I ran MACE-MPA-0 calculations in MACE on 10 crystals of space group P4/mmm, and the table below collects their density, shear modulus and elastic constant C44.

| crystal | density (g/cm³) | shear modulus (GPa) | C44 (GPa) |
|---|---|---|---|
| Mn2NiHg3 | 12.232 | 20.10 | 50.31 |
| LaMg2Mn | 4.287 | 22.11 | 41.87 |
| LaAl2FeO6 | 5.422 | 37.78 | 14.75 |
| TiCdSeO2 | 5.639 | 49.31 | 21.20 |
| ZnInPt6 | 17.619 | 57.43 | 80.44 |
| ZrNiSi2 | 5.986 | 60.02 | 75.44 |
| YScP2 | 3.873 | 64.69 | 50.18 |
| Co2AgMo | 9.891 | 70.55 | 102.78 |
| Al6RhIr5 | 12.464 | 109.41 | 130.90 |
| Co2RhW | 13.237 | 159.37 | 191.78 |

The elastic constant C44 is highest for Co2RhW and lowest for LaAl2FeO6, at 191.78 GPa and 14.75 GPa respectively. As a rule, the density is higher where the elastic constant C44 is higher, with some exceptions. YScP2 and LaAl2FeO6 do not fit the tendency. With 50.18 GPa against 14.75 GPa, YScP2 has the higher elastic constant C44, while its density of 3.873 g/cm³ is lower than the 5.422 g/cm³ of LaAl2FeO6. With elastic constants C44 of 50.31 GPa and 50.18 GPa, Mn2NiHg3 and YScP2 are almost alike. Their densities, 12.232 g/cm³ and 3.873 g/cm³, are not.